A table of substitution energy and gap between filled and empty levels for point defects in crystals that contain beryllium

For 8 point defects in crystals that contain beryllium, we calculate the substitution energy and gap between filled and empty levels with PBE, running the calculations in Quantum ESPRESSO 7.5, and collect the results in the table below.

| crystal | crystal structure | defect | substitution energy (eV) | gap between filled and empty levels (eV) |
|---|---|---|---|---|
| Be4TeO7 | F-43m | Sb-doped, cell of 48 atoms | 8.16 | 0.000 |
| ZnBe3O4 | Amm2 | Cl-doped, cell of 32 atoms | 5.05 | 0.000 |
| KBe2BO3F2 | R32 | Ge-doped, cell of 36 atoms | 4.63 | 1.034 |
| CsBe2BO3F2 | R32 | Ge-doped, cell of 36 atoms | 4.52 | 1.001 |
| ZnBeO2 | P3m1 | Cu-doped, cell of 36 atoms | 4.41 | 0.183 |
| Mg2BeCd2Te5 | R3m | As-doped, cell of 30 atoms | 1.61 | 0.000 |
| SrBe3O4 | P-62c | Ba-doped, cell of 48 atoms | 0.38 | 4.160 |
| BeSnAs2 | R3m | In-doped, cell of 28 atoms | 0.15 | 0.000 |

The gap between filled and empty levels and the substitution energy show no clear relation in this table.